For 14 point defects in crystals that contain selenium, the defect formation energy and outward shift of the neighbours were calculated with r2SCAN+D3(BJ) using the unnamed code, and the values are given below.

| crystal | crystal structure | defect | defect formation energy (eV) | mean outward shift of neighbours (Å) |
|---|---|---|---|---|
| TeSe | P2 | Se-on-Te antisite (next to 1 Se and 1 Te), cell of 24 atoms | -0.02 | -0.075 |
| TaNb3Se4S4 | P3m1 | Nb vacancy (site 1 of 3), cell of 35 atoms | 5.51 | -0.018 |
| WSeS | P-6m2 | S vacancy (site 2 of 2), cell of 47 atoms | 3.87 | -0.041 |
| Hf3SnSe8 | P-3m1 | Hf vacancy, cell of 35 atoms | 8.22 | -0.002 |
| ZrHfTe2Se2 | P3m1 | Zr-on-Hf antisite, cell of 24 atoms | -0.17 | 0.019 |
| Ta3NbSeS7 | P3m1 | S vacancy (site 7 of 7), cell of 35 atoms | 2.52 | 0.227 |
| TiSe2 | P6_3mc | Ti vacancy, cell of 23 atoms | 5.16 | 0.017 |
| Pt3SnSe6S2 | P3m1 | Pt vacancy (site 1 of 3), cell of 35 atoms | 4.21 | 0.146 |
| Hf4TiSe8S2 | P3m1 | Ti-on-Hf antisite (site 1 of 4), cell of 45 atoms | 0.82 | -0.074 |
| Zr2Hf3Se7S3 | P3m1 | Zr vacancy (site 1 of 2), cell of 59 atoms | 6.43 | 0.008 |
| TaSn2Se4S2 | P3m1 | Se-on-S antisite (next to 3 Sn), cell of 36 atoms | 0.25 | 0.023 |
| Ta2PdSe3S3 | Cm | Ta vacancy (next to 4 S and 3 Se), cell of 26 atoms | 6.37 | -0.102 |
| WMoSe2S2 | Pm | Mo vacancy (site 2 of 2), cell of 23 atoms | 5.81 | 0.013 |
| ZrTaSn2Se8 | P2/m | Se vacancy (next to 2 Sn and 1 Ta), cell of 35 atoms | 1.37 | 0.082 |

The lowest defect formation energy was calculated for the Zr-on-Hf antisite in ZrHfTe2Se2 and the highest for the Hf vacancy in Hf3SnSe8, with values of -0.17 eV and 8.22 eV respectively. In this set, the defect formation energy and the outward shift of the neighbours appear to be unrelated. Neutral defects are considered throughout, with energies referred to the pure elements as the source and sink of the exchanged atoms.